### Ionisation energy, minimum direct gap and electron affinity of films that contain silicon

Calculations with LAK in VASP 6.6.1 give the ionisation energy, minimum direct gap and electron affinity of the 9 films that contain silicon listed here. Before these calculations, the structures were relaxed with a different method, PBEsol.

| crystal | crystal structure | film | ionisation energy (eV) | minimum direct gap (eV) | electron affinity (eV) |
|---|---|---|---|---|---|
| Si5Sn(010) | Imm2 | 11.9 Å, H-capped | 4.5 | 1.12 | 3.392 |
| SiGe5(100) | Imm2 | 8.0 Å, H-capped | 4.7 | 1.74 | 2.976 |
| Si2GeN4(010) | P2_1/m | 7.4 Å | 6.1 | 1.50 | 4.577 |
| Si4PN3O2(110) | – | 9 Å, P at the surface | 6.1 | 2.47 | 3.649 |
| TiSiO4(110) | Imm2 | 14.6 Å | 6.5 | 0.97 | 5.521 |
| Si2N2O(110) | – | 9 Å, N at the surface | 7.0 | 4.50 | 2.673 |
| SiGeO4(100) | Pmn2_1 | 8.4 Å | 7.3 | 1.85 | 5.458 |
| ZrSiO4(110) | I4_1/amd | 9.4 Å | 8.2 | 4.91 | 3.407 |
| SnSiO4(010) | Pc | 10.7 Å | 8.4 | 3.54 | 4.994 |

Among these crystals, the minimum direct gap is largest for ZrSiO4(110) and smallest for TiSiO4(110), at 4.91 eV and 0.97 eV respectively. Crystals with a higher ionisation energy tend to have a larger minimum direct gap as well. TiSiO4(110) and SiGe5(100) go against this tendency. The ionisation energy of TiSiO4(110) is higher (6.5 eV against 4.7 eV), while its minimum direct gap is smaller: 0.97 eV against 1.74 eV. Grouping the table shows a mean minimum direct gap of 3.04 eV among the 6 crystals that contain oxygen and of 1.45 eV among the remainder.